Calculated formation energy, density and volume per atom for crystals that contain germanium

Below you will find formation energy, density and volume per atom of 10 crystals that contain germanium. The numbers come from r2SCAN calculations run in VASP. The mean atomic mass column is worked out from the formula and is not an output of the calculations.

```
crystal	mean atomic mass (u)	formation energy (eV/atom)	density (g/cm³)	volume per atom (Å³)
Pd3PtGe4 (Cmc2_1)	100.6	-0.451	10.31	16.21
CaCu2GeTe4 (I-42m)	93.8	-0.465	5.12	30.39
Ge5Sn3 (Pmm2)	89.9	0.063	5.47	27.27
SiGeSn (P3m1)	73.1	0.104	4.72	25.74
SiGe4Sn (I-4m2)	72.9	0.055	5.01	24.18
Zn4SiGe3As8 (C2)	69.2	-0.198	5.12	22.42
Zn2SiGeAs4 (Ama2)	66.4	-0.215	4.98	22.13
GeSnC2 (P3m1)	53.8	0.768	6.14	14.57
Zn2GeO4 (I-42d)	38.2	-1.762	5.24	12.10
Mg2Ge2N3Cl3 (R3)	34.2	-0.795	3.75	15.15
```

CaCu2GeTe4 comes out on top for volume per atom with 30.39 Å³, while Zn2GeO4 sits at the bottom with 12.10 Å³. Sorting by volume per atom mostly sorts by mean atomic mass as well: crystals with a larger volume per atom generally show a higher mean atomic mass. SiGeSn and Pd3PtGe4 are a case where it does not hold. SiGeSn has 25.74 Å³ for volume per atom and Pd3PtGe4 has 16.21 Å³, yet the mean atomic mass of SiGeSn is lower, at 73.1 u against 100.6 u.